The values of lattice parameter b and mean nearest-neighbour distance in this table are calculated, not measured. They come from PET-MAD-S 1.6+D3(BJ) runs in UPET for 11 crystals of space group Pm. Calculations of this kind do not show whether all of these crystals can be made. Some exist only on paper.

\begin{tabular}{lrr}
\hline
crystal & b (Å) & mean nearest-neighbour distance (Å) \\
\hline
CdGeI4 & 4.226 & 2.99 \\
LaBrCl2 & 4.421 & 2.97 \\
Bi4Se3SI4 & 4.217 & 2.87 \\
SbAsSeSI2 & 3.997 & 2.64 \\
Sb8Te3Se2S7 & 3.971 & 2.58 \\
In6SbAsP4 & 4.238 & 2.57 \\
Ga2In2TeSe3 & 3.949 & 2.53 \\
Mo4Se7S & 3.289 & 2.49 \\
Al2In2SbAs2P & 4.180 & 2.49 \\
WMoSeS3 & 3.206 & 2.42 \\
Hf3SiGe2N8 & 3.218 & 1.86 \\
\hline
\end{tabular}

- The largest mean nearest-neighbour distance here is 2.99 Å, for CdGeI4. The smallest is 1.86 Å, for Hf3SiGe2N8.
- Where the mean nearest-neighbour distance is larger, the lattice parameter b is mostly larger too.
- Bi4Se3SI4 and In6SbAsP4 do not fit the tendency. The mean nearest-neighbour distance is 2.87 Å for Bi4Se3SI4 and 2.57 Å for In6SbAsP4. The lattice parameter b is 4.217 Å for Bi4Se3SI4 and 4.238 Å for In6SbAsP4, so the lattice parameter b of Bi4Se3SI4 is smaller.
- Sb8Te3Se2S7 and Al2In2SbAs2P form a further exception. Sb8Te3Se2S7 has the larger mean nearest-neighbour distance, 2.58 Å against 2.49 Å, yet its lattice parameter b is smaller, 3.971 Å against 4.180 Å.